Formation energy and lattice parameter a of crystals of space group P-62m that contain germanium: Calculated Values

Calculated with r2SCAN+rVV10 in VASP, the formation energy and lattice parameter a of 6 crystals of space group P-62m that contain germanium are collected in the table below.

```
crystal      formation energy (eV/atom)  a (Å)
ScRhGe                          −1.0675  6.657
Ti3Ir3Si2Ge                     −0.9544  6.282
ScRuGe                          −0.8617  6.950
ScCuGe                          −0.7225  6.490
Ti3Pt3Si2Ge                     −0.9691  6.417
ScNiGe                          −0.8203  6.351
```

In this table, the lattice parameter a and the formation energy show no clear relation. The largest lattice parameter a in the table belongs to ScRuGe, at 6.950 Å, and the smallest to Ti3Ir3Si2Ge, at 6.282 Å.